Table of density and volume per atom for crystals of 5 elements

The table below lists the density and volume per atom of 14 crystals of 5 elements, calculated with r2SCAN in VASP. The column with the mean atomic mass is derived from the formula, not from the calculated results.

| crystal | structure | density (g/cm³) | volume per atom (Å³) | mean atomic mass (u) |
|---|---|---|---|---|
| ZnAgAuGeTe4 | P2 | 6.6 | 30.178 | 119.2 |
| AlGa3In2Sb5As | Cm | 5.3 | 29.875 | 95.8 |
| Al2In2BiSbAs2 | Pmm2 | 5.4 | 29.406 | 95.5 |
| Cu2HgPbSeS3 | Cm | 6.4 | 23.013 | 88.8 |
| Mg5Cd6HgTe6S6 | P31m | 4.6 | 29.345 | 81.4 |
| Si2Ge3SnPbC | Pm | 5.6 | 22.688 | 76.5 |
| Hf2Nb2PC2N | I4/mmm | 9.8 | 12.967 | 76.5 |
| Ba2SrHf4PbO12 | I4/mmm | 8.6 | 14.169 | 73.8 |
| PbP2H5CI3 | Amm2 | 3.7 | 25.247 | 55.6 |
| SrCaHfSnO6 | Pmmm | 6.4 | 13.438 | 52.1 |
| BaSrZrNbO6 | Pmmm | 6.0 | 14.024 | 50.5 |
| MgHfCdGeO6 | R3 | 7.3 | 11.023 | 48.4 |
| SrCaTiSnO6 | Pmmm | 5.2 | 12.493 | 39.0 |
| GaInH6N2F6 | Cm | 3.5 | 9.867 | 20.8 |

In this set of crystals, density and mean atomic mass do not appear to be related in any clear way.